# Surface energy and mean nearest-neighbour distance for a set of films with (100) faces

Here are the surface energy and mean nearest-neighbour distance I calculated for 17 films with (100) faces, using PET-OMat-S as implemented in UPET 0.3.1.

| crystal | crystal structure | film | surface energy (J/m²) | mean nearest-neighbour distance (Å) |
|---|---|---|---|---|
| TaCrO4(100) | Cmmm | 13.0 Å | 1.821 | 1.931 |
| ZrHfO4(100) | Pmmn | 3.6 Å | 0.845 | 1.995 |
| ScInO3(100) | C2/m | 11.5 Å | 0.802 | 2.069 |
| NiPdSiGe(100) | Pmn2_1 | 8.3 Å | 1.198 | 2.350 |
| LaNi2P2(100) | I4/mmm | 8.0 Å | 1.036 | 2.358 |
| CoGe(100) | C2/m | 5.8 Å | 1.662 | 2.363 |
| NiRuGe2(100) | Pmn2_1 | 6.3 Å | 1.414 | 2.380 |
| Ru2SiGe(100) | P2_1 | 19.2 Å | 1.780 | 2.439 |
| CeZnSbO(100) | P4/nmm | 8.2 Å | 0.528 | 2.450 |
| YIr2Si2(100) | I4/mmm | 10.0 Å | 1.983 | 2.517 |
| LaIr2Si2(100) | I4/mmm | 8.3 Å | 1.547 | 2.517 |
| TiVSi2(100) | Immm | 5.1 Å | 1.788 | 2.546 |
| Ni2WMo2(100) | C2/m | 7.9 Å | 2.717 | 2.556 |
| W2Mo(100) | C2/m | 14.3 Å | 3.533 | 2.695 |
| MgSn2Pb2Se5(100) | Imm2 | 8.3 Å | 0.256 | 2.731 |
| Hf2Cu(100) | I4/mmm | 6.3 Å | 1.934 | 2.736 |
| La2Sb(100) | I4/mmm | 4.7 Å | 0.657 | 3.220 |

The mean nearest-neighbour distance ranges from 1.931 Å for TaCrO4(100) up to 3.220 Å for La2Sb(100). I looked for a link between the surface energy and the mean nearest-neighbour distance, but within this table there is none that stands out. TaCrO4(100) and TiVSi2(100) have nearly the same surface energy, 1.821 J/m² and 1.788 J/m², yet their mean nearest-neighbour distances differ clearly, at 1.931 Å and 2.546 Å.